A table of mean nearest-neighbour distance, density and formation energy for crystals that contain germanium

For this exercise we took 9 crystals that contain germanium and calculated their mean nearest-neighbour distance, density and formation energy with revPBE, using SIESTA 5.4.2. The results are in the table. Note for beginners: the mean atomic mass was obtained from the chemical formula alone, not from the calculations.

| crystal | structure | mean nearest-neighbour distance (Å) | mean atomic mass (u) | density (g/cm³) | formation energy (eV/atom) |
|---|---|---|---|---|---|
| Ge3Pb3C2 | R3m | 2.348 | 107.9 | 7.73 | 0.6163 |
| Si2GeC | P3m1 | 2.076 | 35.2 | 3.67 | 0.3950 |
| ZnGeN2 | P3m1 | 1.916 | 41.5 | 5.57 | 0.0031 |
| GeSnSb4Se8 | P2/m | 2.748 | 93.6 | 5.75 | -0.0875 |
| Mg8GeSn3 | Pm-3m | 2.896 | 51.9 | 3.32 | -0.1774 |
| YRe2GeC | Cmcm | 2.233 | 109.2 | 10.93 | -0.2695 |
| Co4Si3Ge | R3 | 2.347 | 49.1 | 7.11 | -0.4235 |
| Si5GeN8 | I-4 | 1.767 | 23.2 | 3.77 | -0.7758 |
| ZrGeO4 | Cmmm | 1.991 | 38.0 | 5.35 | -2.2475 |

The largest mean nearest-neighbour distance in the table belonged to Mg8GeSn3, with 2.896 Å, and the smallest to Si5GeN8, with 1.767 Å. As a rule, a higher mean atomic mass went along with a larger mean nearest-neighbour distance in this table. The rule was a tendency, and it had exceptions. The trend did not hold for every pair. YRe2GeC had the higher mean atomic mass (109.2 u against 51.9 u), yet its mean nearest-neighbour distance (2.233 Å) was smaller than that of Mg8GeSn3 (2.896 Å).